Here are minimum optical phonon frequency and elastic constant C44 for 13 crystals that contain scandium. Every value was calculated with rigid-ion Morse, using LAMMPS.

| crystal | structure | min. optical phonon at Γ (cm⁻¹) | C44 (GPa) |
|---|---|---|---|
| ScFeO3 | R32 | 220.5 | 115 |
| Sc2O3 | R-3c | 257.9 | 112 |
| ScAlO3 | R-3 | 239.1 | 102 |
| ScAl3O6 | R3 | 238.7 | 100 |
| ScAlO3 | R3c | 216.1 | 96 |
| CaSc2ZrO6 | R3 | 210.8 | 89 |
| Sc2ZnO4 | spinel | 177.5 | 86 |
| MgSc4ZnO8 | F-43m | 176.9 | 84 |
| Sc2Sn2O7 | Fd-3m | -134.0 | 74 |
| Sc2ZnO4 | R3m | 117.6 | 71 |
| Sc2Ti2O7 | Fd-3m | -119.6 | 50 |
| Mg4ScAlO7 | P6_3/mmc | 33.1 | 41 |
| LiScO2 | P4_12_12 | 45.8 | 20 |

By and large, the elastic constant C44 is higher for crystals whose minimum optical phonon frequency is higher. LiScO2 goes against this: its minimum optical phonon frequency is higher than that of Sc2Sn2O7 (45.8 cm⁻¹ against -134.0 cm⁻¹), yet its elastic constant C44 is lower, 20 GPa against 74 GPa. One more exception concerns ScAlO3 (R-3) and ScFeO3. The minimum optical phonon frequency is 239.1 cm⁻¹ for ScAlO3 (R-3) and 220.5 cm⁻¹ for ScFeO3, so the minimum optical phonon frequency of ScAlO3 (R-3) is higher. Even so, ScAlO3 (R-3) ends up with an elastic constant C44 of 102 GPa, which is lower than the 115 GPa of ScFeO3. For Sc2Sn2O7 the minimum optical phonon frequency is -134.0 cm⁻¹, the lowest in the set, whereas Sc2O3 reaches 257.9 cm⁻¹, the highest. In the table above, any negative phonon frequency should be read as an imaginary one. That tells you the structure is not stable as it stands.